# Calculated Debye temperature, Young's modulus, volume per atom and longitudinal speed of sound for crystals that contain niobium

This table covers Debye temperature, Young's modulus, volume per atom and longitudinal speed of sound for 6 crystals that contain niobium. The numbers come from calculations. They were run in SIESTA with PW91.

```
crystal	elastic Debye temperature (K)	Young's modulus (GPa)	volume per atom (Å³)	longitudinal speed of sound (km/s)
TaNbBi2 (Imm2)	219	114.70	23.7	3.8
Nb3Si (Pm-3n)	420	207.66	16.8	6.2
TaNbP2 (Imm2)	469	280.37	16.0	6.3
LiNbO3 (R-3)	448	102.56	11.5	5.6
NbC (rock salt)	765	509.32	11.3	8.7
NbH2 (fluorite)	565	199.06	7.9	6.5
```

The top value of the volume per atom belongs to TaNbBi2: 23.7 Å³. The bottom value belongs to NbH2: 7.9 Å³. There is an inverse trend here. Where the Debye temperature is higher, the volume per atom is mostly smaller. TaNbP2 and LiNbO3 break this trend. TaNbP2 has the higher Debye temperature of the two, 469 K against 448 K. Yet its volume per atom is larger: 16.0 Å³ against 11.5 Å³.